## Results for crystals that contain molybdenum: minimum optical phonon frequency, maximum zone-centre phonon frequency without LO shift and volume per atom

This table contains minimum optical phonon frequency, maximum zone-centre phonon frequency without LO shift and volume per atom of 8 crystals that contain molybdenum, computed at the PBE+D3(BJ) level with GPAW.

```
crystal     structure  min. optical phonon at Γ (cm⁻¹)  max. phonon at Γ, no LO shift (cm⁻¹)  volume per atom (Å³)
Mo4Te3Se4S       P3m1                            20.09                                 407.1                  20.9
TaMoSe4         P-6m2                            24.58                                 335.7                  20.5
NbMoS4          P-6m2                            30.38                                 445.6                  17.9
MoSe2        P6_3/mmc                            30.64                                 350.9                  19.7
MoTeSe         P6_3mc                            31.19                                 322.1                  21.7
MoSeS           P-3m1                            32.71                                 441.3                  18.4
MoSeS           P-6m2                            34.07                                 456.0                  18.4
MoTeS             R3m                           161.57                                 415.2                  20.0
```

The largest volume per atom in the table is found for MoTeSe (21.7 Å³), the smallest for NbMoS4 (17.9 Å³). In general, the volume per atom is smaller where the maximum zone-centre phonon frequency without LO shift is higher. An exception is seen for Mo4Te3Se4S and TaMoSe4: Mo4Te3Se4S has the higher maximum zone-centre phonon frequency without LO shift of the two (407.1 cm⁻¹ against 335.7 cm⁻¹), yet its volume per atom is larger (20.9 Å³ against 20.5 Å³).